Data on point defects in crystals that contain boron: gap between filled and empty levels and maximum atomic spin moment

The following data cover 8 point defects in crystals that contain boron. Their gap between filled and empty levels and maximum atomic spin moment were calculated with PBEsol, using VASP.

```
crystal   crystal structure                                      defect  gap between filled and empty levels (eV)  max. spin moment of an atom (μB)
Ga5BAs6                P3m1           Li interstitial, cell of 49 atoms                                     0.000                             0.097
AlBP2                 P-4m2            B interstitial, cell of 33 atoms                                     0.000                             0.116
GaBN2                  P3m1                  Sn-doped, cell of 48 atoms                                     0.000                             0.179
BPO4                    I-4                  Hg-doped, cell of 48 atoms                                     0.317                             0.193
Al3B5N8                  Cm   B vacancy (site 4 of 5), cell of 31 atoms                                     0.000                             0.233
MgTiB2O6                R-3                  Sb-doped, cell of 40 atoms                                     0.026                             0.300
Al5BN6                   R3  Al vacancy (site 2 of 3), cell of 47 atoms                                     0.504                             0.432
InBO3                  R-3c                                     4.17% N                                     1.032                             0.543
```

On the whole, a larger maximum atomic spin moment goes with a larger gap between filled and empty levels. Compare the B vacancy in Al3B5N8 with Hg-doped BPO4: the maximum atomic spin moment is 0.233 μB for the B vacancy in Al3B5N8 and 0.193 μB for Hg-doped BPO4, so larger for the B vacancy in Al3B5N8, whereas the gap between filled and empty levels of the B vacancy in Al3B5N8, 0.000 eV, is smaller than that of Hg-doped BPO4, 0.317 eV.